The following table holds substitution energy, distance to the site's neighbours and change in volume per atom of 11 phosphorus-doped crystals, as computed with rev-vdW-DF2 in VASP.

<table>
<tr><th>crystal</th><th>crystal structure</th><th>defect</th><th>substitution energy (eV)</th><th>mean distance to neighbours (Å)</th><th>change in volume (%)</th></tr>
<tr><td>VMoTe3Se</td><td>P3m1</td><td>P-doped, cell of 24 atoms</td><td>0.39</td><td>2.39</td><td>-2.323</td></tr>
<tr><td>Ge2SnTe2Se</td><td>P3m1</td><td>P-doped, cell of 24 atoms</td><td>0.98</td><td>2.75</td><td>-2.009</td></tr>
<tr><td>GaS</td><td>P6_3/mmc</td><td>P-doped, cell of 32 atoms</td><td>1.91</td><td>2.31</td><td>-0.503</td></tr>
<tr><td>Sb2Se3</td><td>Pnma</td><td>P-doped, cell of 40 atoms</td><td>1.37</td><td>2.63</td><td>-0.582</td></tr>
<tr><td>AlClO</td><td>Pmmn</td><td>P-doped, cell of 24 atoms</td><td>8.99</td><td>2.40</td><td>5.496</td></tr>
<tr><td>HfReSe2S2</td><td>P-6m2</td><td>P-doped, +2.4% biaxial strain in the (0001) plane, cell of 24 atoms</td><td>1.75</td><td>2.53</td><td>-1.560</td></tr>
<tr><td>GeSnS4</td><td>P-3m1</td><td>P-doped, cell of 24 atoms</td><td>1.76</td><td>2.44</td><td>-1.150</td></tr>
<tr><td>GeSb2S4</td><td>R3m</td><td>P-doped, cell of 28 atoms</td><td>1.08</td><td>2.83</td><td>-1.689</td></tr>
<tr><td>C</td><td>P6_3/mmc</td><td>P-doped, cell of 36 atoms</td><td>3.44</td><td>1.71</td><td>6.168</td></tr>
<tr><td>MoSnSe4</td><td>P-6m2</td><td>P-doped, cell of 24 atoms</td><td>0.91</td><td>2.47</td><td>-2.203</td></tr>
<tr><td>WMoTeS3</td><td>P3m1</td><td>P-doped, cell of 24 atoms</td><td>1.53</td><td>2.45</td><td>-0.850</td></tr>
</table>

We see a general tendency for a larger change in volume per atom to go with a higher substitution energy. Compare P-doped Sb2Se3 with P-doped HfReSe2S2: the change in volume per atom of P-doped Sb2Se3 is larger (-0.582 % against -1.560 %), and still its substitution energy is lower, at 1.37 eV against 1.75 eV. Among these crystals, P-doped AlClO shows the highest substitution energy (8.99 eV), while P-doped VMoTe3Se shows the lowest (0.39 eV). The defects are neutral, and their energies refer to atoms exchanged with the pure elements.